# Films with (110) faces that contain nitrogen: calculated ionisation energy and electron affinity

This table collects our revTPSS results for the ionisation energy and electron affinity of 9 films with (110) faces that contain nitrogen. We run all calculations in VASP. The crystal structures come from an earlier relaxation with PBE.

| crystal | crystal structure | film | ionisation energy (eV) | electron affinity (eV) |
|---|---|---|---|---|
| BN(110) | zinc blende | 6.4 Å | 6.56 | 4.28 |
| LiNO2(110) | Imm2 | 13.9 Å | 6.32 | 3.99 |
| InN(110) | zinc blende | 7.1 Å | 5.25 | 4.60 |
| YSc2GaN4(110) | – | 10 Å, Ga at the surface | 4.71 | 4.42 |
| YSc2AlN4(110) | – | 10 Å, Al at the surface | 4.61 | 4.17 |
| YSc2InN4(110) | – | 10 Å, In at the surface | 4.10 | 3.69 |
| YSc2In2N5(110) | I4mm | 9.4 Å | 3.79 | 3.37 |
| YScInN3(110) | I4mm | 9.5 Å | 3.68 | 2.90 |
| YScN2(110) | – | 10 Å, Y at the surface | 3.10 | 2.97 |

As a tendency, the table pairs a higher ionisation energy with a larger electron affinity. BN(110) and InN(110) go against this tendency: BN(110) has the higher ionisation energy (6.56 eV against 5.25 eV), yet its electron affinity is smaller, 4.28 eV against 4.60 eV. The tendency fails for LiNO2(110) and YSc2GaN4(110) too. Here LiNO2(110) reaches the higher ionisation energy (6.32 eV against 4.71 eV), and yet the electron affinity of LiNO2(110) is smaller than that of YSc2GaN4(110), at 3.99 eV compared with 4.42 eV.